Calculated work function and density of states near the Fermi level of films that contain vanadium

This table lists the work function and density of states near the Fermi level of 6 films that contain vanadium. All values were calculated with RPBE in VASP 6.6.1. Keep in mind where the structures come from. They were relaxed earlier with PBEsol.

| crystal | crystal structure | film | work function (eV) | DOS within 0.2 eV of the Fermi level (states/eV per atom) |
|---|---|---|---|---|
| NbVS4(010) | Cmmm | 16.6 Å | 5.30 | 0.623 |
| V2O3(0001) | R-3c | 4.7 Å | 3.05 | 0.619 |
| ScVAl2(110) | Pmmm | 6.9 Å | 3.76 | 1.265 |
| TiVSi2(100) | Immm | 3.4 Å | 3.54 | 0.954 |
| NbVO4(100) | Imm2 | 7.9 Å | 4.01 | 0.212 |
| Nb4V2C3(10-10) | – | 8 Å, V at the surface | 3.27 | 0.742 |

Start with the extremes. ScVAl2(110) has the highest density of states near the Fermi level in the table, at 1.265 states/eV per atom. NbVO4(100) has the lowest, at 0.212 states/eV per atom. Now compare density of states near the Fermi level and work function. In this table there is no clear relation between them. A similar density of states near the Fermi level does not mean a similar work function. NbVS4(010) and V2O3(0001) show this. The density of states near the Fermi level is 0.623 states/eV per atom against 0.619 states/eV per atom, but the work function is 5.30 eV against 3.05 eV.